The following data cover 10 films with (001) faces. For each crystal they give the work function and density of states near the Fermi level, calculated with r2SCAN in GPAW. All calculations start from structures that had been relaxed with PBE.

| crystal | crystal structure | film | work function (eV) | DOS within 0.2 eV of the Fermi level (states/eV per atom) |
|---|---|---|---|---|
| Hf3Nb2C5(001) | – | 12 Å, Nb at the surface | 3.63 | 0.16 |
| Hf2Nb3C5(001) | – | 11 Å, Hf at the surface | 3.29 | 0.27 |
| AlNi(001) | P2_13 | 11.6 Å | 4.40 | 0.31 |
| TaC(001) | rock salt | 17.9 Å | 3.54 | 0.31 |
| Cu2Sb(001) | – | 12 Å, Sb at the surface | 4.67 | 0.37 |
| Al4Cu(001) | C2/m | 11.9 Å | 4.32 | 0.37 |
| AlGaSn(001) | – | 9 Å, Sn at the surface | 4.14 | 0.49 |
| W3Si4As2(001) | – | 12 Å, As at the surface | 5.05 | 0.63 |
| MoSiGe(001) | Cmcm | 7.0 Å | 4.27 | 0.67 |
| Au2Mo3(001) | – | 8 Å, Au at the surface | 5.04 | 0.89 |

At 0.89 states/eV per atom, the density of states near the Fermi level of Au2Mo3(001) is the highest in the set. At 0.16 states/eV per atom, that of Hf3Nb2C5(001) is the lowest. The data show a tendency for the work function and the density of states near the Fermi level to move together. A crystal with a larger work function mostly has a higher density of states near the Fermi level. The trend does not hold for AlNi(001) relative to AlGaSn(001). The work function is larger for AlNi(001) (4.40 eV) than for AlGaSn(001) (4.14 eV). The density of states near the Fermi level of AlNi(001) (0.31 states/eV per atom) is nonetheless lower than that of AlGaSn(001) (0.49 states/eV per atom). The tendency also fails for Cu2Sb(001) and MoSiGe(001). Of the two, Cu2Sb(001) has the larger work function, at 4.67 eV, while MoSiGe(001) has 4.27 eV. The density of states near the Fermi level of Cu2Sb(001), at 0.37 states/eV per atom, is lower than that of MoSiGe(001), at 0.67 states/eV per atom. Averaged over the 3 crystals that contain carbon, the density of states near the Fermi level is 0.25 states/eV per atom. For the rest of the table the mean is 0.53 states/eV per atom.